In the following table you will find 16 films with (010) faces together with their surface energy, electron affinity and minimum direct gap. All of these numbers were calculated with PBE in VASP 6.6.1.

\begin{tabular}{lrrrrr}
\hline
crystal & crystal structure & film & surface energy (J/m²) & electron affinity (eV) & minimum direct gap (eV) \\
\hline
Al2GaP3(010) & Imm2 & 11.7 Å & 0.92 & 4.244 & 1.8 \\
ZrHfO4(010) & Pc & 15.2 Å & 1.68 & 3.609 & 3.5 \\
Cs2Rb2Se3S3(010) & Cm & 11.9 Å & 0.18 & 3.344 & 1.1 \\
MgZn2O3(010) & Imm2 & 9.8 Å & 0.91 & 4.402 & 1.8 \\
Cd2HgTe2Se(010) & Imm2 & 9.2 Å & 0.16 & 4.296 & 1.0 \\
AlGaIn2Sb4(010) & Cm & 9.1 Å & 0.40 & 3.862 & 0.9 \\
CuSbSe2(010) & Pnma & 8.1 Å & 0.17 & 4.532 & 1.0 \\
Cd2SiO4(010) & Pbam & 14.6 Å & 1.12 & 4.654 & 0.5 \\
Ge2TeS(010) & Cm & 10.1 Å & 0.25 & 4.106 & 1.0 \\
TlAgSe(010) & Pnma & 4.7 Å & 0.15 & 2.919 & 1.0 \\
Zn6Se5S(010) & Cm & 6.0 Å & 0.34 & 3.770 & 2.0 \\
SiO2(010) & Cc & 4.4 Å & 0.54 & 2.910 & 5.4 \\
AlB2N3(010) & Cm & 5.3 Å & 1.31 & 2.713 & 2.5 \\
Li2TaNbO6(010) & Amm2 & 6.6 Å & 0.11 & 3.855 & 3.9 \\
YScAlInN4(010) & Cm & 5.3 Å & 1.23 & 3.081 & 0.9 \\
Al2Ga3SbAs4(010) & Imm2 & 4.1 Å & 0.46 & 3.807 & 1.1 \\
\hline
\end{tabular}

Of all the crystals here, ZrHfO4(010) has the highest surface energy (1.68 J/m²), while Li2TaNbO6(010) has the lowest (0.11 J/m²). There is no clear tendency linking the surface energies and the electron affinities of these crystals. If I take the 5 crystals that contain selenium, their surface energies average 0.20 J/m². For the rest of the table the average is 0.81 J/m².